### Computed mean nearest-neighbour distance, formation energy and density for crystals that contain cobalt

This table gives calculated mean nearest-neighbour distance, formation energy and density for 9 crystals that contain cobalt. The calculations used PBE and were run in SIESTA. No calculation is involved in the mean atomic mass, which is obtained from the formula of each crystal.

```
crystal       structure  mean nearest-neighbour distance (Å)  mean atomic mass (u)  formation energy (eV/atom)  density (g/cm³)
CoCu3             P-6m2                                 2.53                  62.4                        0.08             8.89
Co4NiSi10          I4/m                                 2.33                  38.4                       −0.42             4.89
CoNi2RuSi8         P2/m                                 2.35                  41.8                       −0.34             5.02
TaAlCo             Cmmm                                 2.68                  89.0                       −0.19            10.30
Lu2Co5RuB4         Cmmm                                 2.22                  65.7                       −0.50             9.82
ZrHfCo4Si3Ge       Amm2                                 2.38                  66.2                       −0.67             7.93
CoNi3Si8           Cmmm                                 2.33                  38.3                       −0.39             4.79
CoSi2              Cmce                                 2.35                  38.4                       −0.41             5.04
Ti2CoPt          P4/mmm                                 2.65                  87.4                       −0.58             9.98
```

Crystals with a larger mean nearest-neighbour distance generally have a higher mean atomic mass as well. The tendency does not hold for CoSi2 and Lu2Co5RuB4: CoSi2 has the larger mean nearest-neighbour distance of the two, 2.35 Å against 2.22 Å, but its mean atomic mass, 38.4 u, is lower than that of Lu2Co5RuB4, 65.7 u. At 2.68 Å, TaAlCo has the largest mean nearest-neighbour distance in the table, and Lu2Co5RuB4, at 2.22 Å, has the smallest. Such calculations leave open whether all the crystals listed can be made, and some exist only as theoretical structures.